### Point defects in crystals that contain indium, calculated gap between filled and empty levels and maximum atomic spin moment

The table lists the gap between filled and empty levels and maximum atomic spin moment of 7 point defects in crystals that contain indium. All values were calculated with PBE0 in the unnamed code. Relaxation of the structures preceded these runs and used PBE.

```
crystal,crystal structure,defect,gap between filled and empty levels (eV),max. spin moment of an atom (μB)
LiInTl2F6,Fm-3m,"Sn-doped, cell of 40 atoms",2.2,0.201
Sc3InN4,Pmm2,"Mn-doped, +2% biaxial strain in the (001) plane, cell of 32 atoms",2.3,3.496
ScGaIn2O6,R3,"Pb-doped, cell of 40 atoms",1.2,0.148
YSc2In2N5,Immm,4% Si,1.5,0.251
Al3InO6,R3,"Al vacancy (site 1 of 3), cell of 39 atoms",1.4,0.535
AlGaIn2N4,P3m1,"Al vacancy, cell of 31 atoms",1.8,0.656
ScInN2,P4/mmm,"Sc vacancy, cell of 31 atoms",0.0,0.170
```

In most cases, where the gap between filled and empty levels is larger, the maximum atomic spin moment is larger. Sn-doped LiInTl2F6 goes against this. Its gap between filled and empty levels is larger than that of the Al vacancy in Al3InO6 (2.2 eV against 1.4 eV). Yet its maximum atomic spin moment is smaller (0.201 μB against 0.535 μB).